**Crystals that contain cobalt: band gap and net spin moment per atom**

Set: 9 crystals that contain cobalt. Quantities: band gap and net spin moment per atom. Source: PBE+U calculations in GPAW. Relaxation of the structures preceded these runs and used PBE. Mean atomic mass comes from the formula, not from the calculations.

| crystal | band gap (eV) | mean atomic mass (u) | net moment per atom (μB) |
|---|---|---|---|
| NaZr2CoF11 (C2/m) | 3.56 | 31.6 | 0.2 |
| Li2FeCo3O8 (R3m) | 0.00 | 26.8 | 0.4 |
| CoF3 (R-3c) | 0.00 | 29.0 | 1.0 |
| Fe2CoO4 (spinel) | 0.78 | 33.5 | 1.9 |
| CoO (R-3m) | 1.31 | 37.5 | 0.0 |
| CdCo2Sb2P6O24 (R-3) | 1.26 | 29.8 | 0.2 |
| CoSnO3 (R3c) | 0.46 | 45.1 | 0.6 |
| NaZr2CoCl11 (C2/m) | 2.25 | 43.6 | 0.2 |
| ZnCoO2 (R-3m) | 1.03 | 39.1 | 0.8 |

Top of the range in net spin moment per atom: Fe2CoO4, 1.9 μB. Bottom: CoO, 0.0 μB. A larger net spin moment per atom usually goes with a smaller band gap in this table. Not all pairs follow the trend. Fe2CoO4 has a larger net spin moment per atom than Li2FeCo3O8 (1.9 μB vs. 0.4 μB). Its band gap is larger, though: 0.78 eV vs. 0.00 eV. Likewise, NaZr2CoF11 does not follow the tendency when set against CoO. Its net spin moment per atom is 0.2 μB, while CoO has 0.0 μB. So NaZr2CoF11 has the larger net spin moment per atom. Its band gap of 3.56 eV is still larger than the 1.31 eV of CoO.